## Work function and density of states near the Fermi level calculated for films that contain nickel

The following table gives the work function and density of states near the Fermi level of 11 films that contain nickel, as calculated in CP2K 2026.2 with LDA. The crystal structures had been relaxed with PBEsol before these calculations were run.

```
crystal         crystal structure    film  work function (eV)  DOS within 0.2 eV of the Fermi level (states/eV per atom)
NiSi(010)                    Pmmn  16.3 Å               4.960                                                       0.31
MnNiSb(110)          half-Heusler  10.3 Å               4.546                                                       0.35
Al3NiCu(11-20)               P3m1   4.1 Å               4.743                                                       0.48
NiAs(010)                  Cmc2_1   5.4 Å               4.816                                                       0.50
In2Ni3Bi2(001)               C2/m  15.4 Å               4.162                                                       0.50
InNi2Sb(100)               Pmn2_1   7.7 Å               4.711                                                       0.55
NiGe(100)                    Pnma   8.0 Å               4.652                                                       0.56
MnGaNi2(100)               I4/mmm   5.6 Å               4.460                                                       0.65
ZrVNi4(100)                  C2/m  15.5 Å               4.927                                                       0.74
ZrNi4As2(001)            P4_2/mnm   7.4 Å               4.714                                                       0.80
VNi2(010)                    Immm   3.5 Å               4.819                                                       2.20
```

Knowing the work function of a crystal in this table says little about its density of states near the Fermi level. Two crystals with nearly equal work function are NiAs(010) (4.816 eV) and VNi2(010) (4.819 eV). Their density of states near the Fermi level still differs clearly: 0.50 states/eV per atom for NiAs(010), 2.20 states/eV per atom for VNi2(010).